# A comparison of formation energy and longitudinal speed of sound across crystals that contain nitrogen

For 9 crystals that contain nitrogen, the formation energy and longitudinal speed of sound were calculated with LDA, using Quantum ESPRESSO 7.5, and the results are collected in the following table.

```
crystal            formation energy (eV/atom)  longitudinal speed of sound (km/s)
InN (zinc blende)                     −0.1955                                 5.6
WN (WC type)                          −0.5104                                 6.4
Al3P2N (P3m1)                         −0.6710                                 8.1
GaN (wurtzite)                        −0.7904                                 7.5
Al2PN (P-4m2)                         −0.8724                                 8.7
Hf4C3N (Pm-3m)                        −1.3683                                 6.5
NbN (I4_1md)                          −1.5459                                 9.1
YSc2InN4 (Pmm2)                       −1.6403                                 7.9
YSc2AlN4 (P2/m)                       −1.8992                                 9.1
```

With a longitudinal speed of sound of 6.4 km/s, WN closely matches Hf4C3N (6.5 km/s), but the formation energy of WN, −0.5104 eV/atom, is clearly distinct from the −1.3683 eV/atom of Hf4C3N. In general, the formation energy decreases as the longitudinal speed of sound increases, although the correspondence is not strict.

Al3P2N departs from this trend. Its longitudinal speed of sound is higher than that of Hf4C3N (8.1 km/s against 6.5 km/s), yet its formation energy is higher (−0.6710 eV/atom against −1.3683 eV/atom). The comparison of Al2PN with YSc2InN4 likewise departs from the trend. Here Al2PN exhibits the higher longitudinal speed of sound (8.7 km/s versus 7.9 km/s), yet its formation energy of −0.8724 eV/atom is higher than the −1.6403 eV/atom found for YSc2InN4. Of the crystals in the table, 3 contain aluminium. Their mean longitudinal speed of sound is 8.6 km/s, while that of the remaining crystals is 7.2 km/s.